For 8 crystals that contain iodine, the effective hole mass and band gap were calculated with WC using FLEUR, and the results are gathered in the following table. The geometries were not relaxed anew here, but taken from an earlier relaxation with PBEsol. The mean atomic mass requires no calculation, since it is fixed by the chemical formula alone.

\begin{tabular}{lrrr}
\hline
crystal & hole mass (mₑ) & band gap (eV) & mean atomic mass (u) \\
\hline
Cs2RbI3 (I4/mmm) & 1.19 & 3.9 & 122.00 \\
RbK5I6 (C2/m) & 1.00 & 3.9 & 86.86 \\
K4IBr2Cl (I4/mmm) & 0.83 & 3.9 & 59.82 \\
K4I3Cl (Im-3m) & 0.74 & 3.5 & 71.57 \\
K4I2BrCl (I4/mmm) & 0.68 & 3.6 & 65.69 \\
Cu4ICl3 (P-43m) & 0.58 & 0.6 & 60.93 \\
Tl2ICl (Amm2) & 0.33 & 1.4 & 142.78 \\
Ca3AsI3 (Pm-3m) & 0.31 & 1.2 & 82.27 \\
\hline
\end{tabular}

Within this set, Cs2RbI3 has the largest effective hole mass, at 1.19 mₑ, whereas Ca3AsI3 has the smallest effective hole mass, at 0.31 mₑ. The band gap and the effective hole mass broadly move together in this set, so that crystals with a larger band gap mostly show a larger effective hole mass as well. An exception can be seen in K4I2BrCl compared with K4I3Cl, since K4I2BrCl has a larger band gap (3.6 eV as opposed to 3.5 eV) but a smaller effective hole mass (0.68 mₑ as opposed to 0.74 mₑ).